**Lattice parameter a, minimum optical phonon frequency and maximum zone-centre phonon frequency without LO shift of crystals with the Heusler structure that contain gallium**

The table lists lattice parameter a, minimum optical phonon frequency and maximum zone-centre phonon frequency without LO shift for 12 crystals with the Heusler structure that contain gallium, calculated with PET-OMat-S in UPET.

| crystal | a (Å) | min. optical phonon at Γ (cm⁻¹) | max. phonon at Γ, no LO shift (cm⁻¹) |
|---|---|---|---|
| LiGa2Sn | 6.9584 | 84 | 176.2 |
| TbGaAg2 | 6.8450 | 91 | 132.8 |
| Sc2ZnGa | 6.6996 | 150 | 225.7 |
| Ta2GaMo | 6.4563 | 93 | 203.2 |
| TiGa2Ag | 6.4494 | 125 | 183.2 |
| MnAlGa2 | 6.4272 | -38 | 180.3 |
| LiGa2Pd | 6.1743 | 133 | 335.8 |
| GaCu2Ir | 5.9686 | 119 | 205.6 |
| GaNi2Ru | 5.8428 | 137 | 199.4 |
| AlGaNi2 | 5.7921 | 152 | 296.1 |
| MnGaNi2 | 5.7876 | 159 | 249.1 |
| MnGaCo2 | 5.6907 | 225 | 259.6 |

Lattice parameter a ranges from 5.6907 Å for MnGaCo2 to 6.9584 Å for LiGa2Sn. Crystals with a larger lattice parameter a mostly have a lower minimum optical phonon frequency. Sc2ZnGa does not fit this trend. Its lattice parameter a is larger than that of GaCu2Ir (6.6996 Å against 5.9686 Å), yet its minimum optical phonon frequency is higher (150 cm⁻¹ against 119 cm⁻¹). TiGa2Ag and MnAlGa2 have nearly the same lattice parameter a, 6.4494 Å and 6.4272 Å, but their minimum optical phonon frequency differs clearly: 125 cm⁻¹ against -38 cm⁻¹. Mean lattice parameter a: 5.8075 Å for the 3 crystals that contain nickel, 6.4077 Å for the rest.

A negative frequency in the table marks an imaginary mode. Such a mode means the structure is unstable as given.